The table lists the minimum direct gap and volume per atom of 10 crystals of two elements, calculated with vdW-DF3-opt1 in Quantum ESPRESSO.

| crystal | minimum direct gap (eV) | volume per atom (Å³) |
|---|---|---|
| CaF2 (fluorite) | 7.481 | 13.24 |
| AlN (rock salt) | 5.588 | 8.34 |
| HfO2 (Pbca) | 4.360 | 13.00 |
| Nb2O5 (C2/m) | 2.853 | 13.98 |
| CaC2 (C2/m) | 2.654 | 15.62 |
| SrC2 (C2/m) | 2.538 | 18.69 |
| HfS2 (CdI2 type) | 1.749 | 21.76 |
| SnS2 (CdI2 type) | 1.438 | 22.71 |
| ZnTe (wurtzite) | 1.192 | 28.18 |
| GaSe (R3m) | 0.665 | 24.29 |

In most cases, the crystal with the larger minimum direct gap has the smaller volume per atom. Counterexample: CaF2 and AlN. Minimum direct gap: 7.481 eV and 5.588 eV. Volume per atom: 13.24 Å³ and 8.34 Å³. So CaF2 has the larger minimum direct gap and yet the larger volume per atom. Minimum direct gap: maximum 7.481 eV (CaF2), minimum 0.665 eV (GaSe).